# Calculated values: density and volume per atom of crystals of space group C2

Below, 13 crystals of space group C2 with their density and volume per atom, each value calculated at the PET-OMat-S level in UPET.

```
crystal      density (g/cm³)  volume per atom (Å³)
Cu3Pd7                 10.77                14.419
Au6TeSCl2               9.77                23.995
ZrHf7Si8                9.44                17.210
Cu5Sn2Te7               5.98                28.735
Ag6TeSCl2               5.90                24.695
Cu2IN                   5.55                20.029
Cu6TeSCl2               5.51                18.428
Ga2In4As5N              5.49                24.875
ScGa2InB4N8             5.25                 8.985
YSc2AlN4                4.65                11.690
ZnCd2S3                 4.46                23.989
VCrP8                   3.79                15.368
K6HS2Cl                 1.42                39.156
```

In this set, density does not follow volume per atom in any clear way. Density in g/cm³ = 1.6605 × (mean atomic mass in u) / (volume per atom in Å³).